For 7 crystals of space group R3, I calculated the lattice parameter a, formation energy and net spin moment per atom with BLYP as implemented in SIESTA. The results are collected in the following table. The column with the mean atomic mass is determined by the formula of each crystal rather than by the calculations.

| crystal | a (Å) | mean atomic mass (u) | formation energy (eV/atom) | net moment per atom (μB) |
|---|---|---|---|---|
| Mn2FeSnO6 | 5.34 | 38.04 | -1.54 | 1.19 |
| V3CrO6 | 5.06 | 30.08 | -2.39 | 0.12 |
| Mn2CdSnO6 | 5.44 | 43.70 | -1.56 | 0.79 |
| Mn3CrO6 | 5.09 | 31.28 | -1.93 | 0.30 |
| CrFe3O6 | 5.07 | 31.55 | -1.69 | 0.20 |
| Mn2NiSnO6 | 5.28 | 38.33 | -1.47 | 0.94 |
| Mn2CoSnO6 | 5.26 | 38.35 | -1.48 | 0.90 |

In general, the net spin moment per atom is larger where the formation energy is higher, though not in every case. For CrFe3O6 and Mn3CrO6, the trend is reversed: CrFe3O6 has the higher formation energy of the two (-1.69 eV/atom and -1.93 eV/atom), but the net spin moment per atom of CrFe3O6 (0.20 μB) is smaller than that of Mn3CrO6 (0.30 μB).

I obtain the largest net spin moment per atom for Mn2FeSnO6, with 1.19 μB, and the smallest for V3CrO6, with 0.12 μB. I find a mean net spin moment per atom of 0.21 μB for the 3 crystals that contain chromium, and 0.95 μB for the rest.